### Comparing effective hole mass, minimum direct gap and volume per atom across crystals that contain germanium

Here we look at 9 crystals that contain germanium. Their effective hole mass, minimum direct gap and volume per atom were calculated with PBE, using the unnamed plane-wave code, and are given in the table. Unlike the other columns, the mean atomic mass is taken from the formula and not from the calculations.

```
crystal        structure  hole mass (mₑ)  minimum direct gap (eV)  volume per atom (Å³)  mean atomic mass (u)
SiGeO4              Cmmm           1.323                      2.7                 8.866                 27.45
GeC2O6                C2           2.059                      4.5                 9.272                 21.41
Ti2ZnGeO6             R3           4.508                      2.0                11.373                 32.97
Ti2Ge3SnO9        P4/mmm           1.365                      2.1                12.252                 38.42
SiGe2Sn3C6            Cm           0.322                      1.5                14.006                 50.13
Hf3Ge3N8              Cc           1.693                      2.3                14.955                 61.82
TiNiGe      half-Heusler           0.872                      1.4                15.151                 59.73
Si2GeSnO8             C2           3.720                      3.3                16.263                 31.29
Si5Ge3             P-43m           0.162                      0.5                21.548                 44.79
```

Looking at the minimum direct gap, the two ends are GeC2O6 (4.5 eV) and Si5Ge3 (0.5 eV). In general, the effective hole mass and the minimum direct gap go up together, although not in every case. One case that goes against this is Ti2ZnGeO6 compared with SiGeO4. With an effective hole mass of 4.508 mₑ against 1.323 mₑ, Ti2ZnGeO6 has the larger effective hole mass, but its minimum direct gap of 2.0 eV is smaller than the 2.7 eV of SiGeO4.

One limitation is that calculations like this say nothing about whether each crystal can be made. Some are so far only on paper.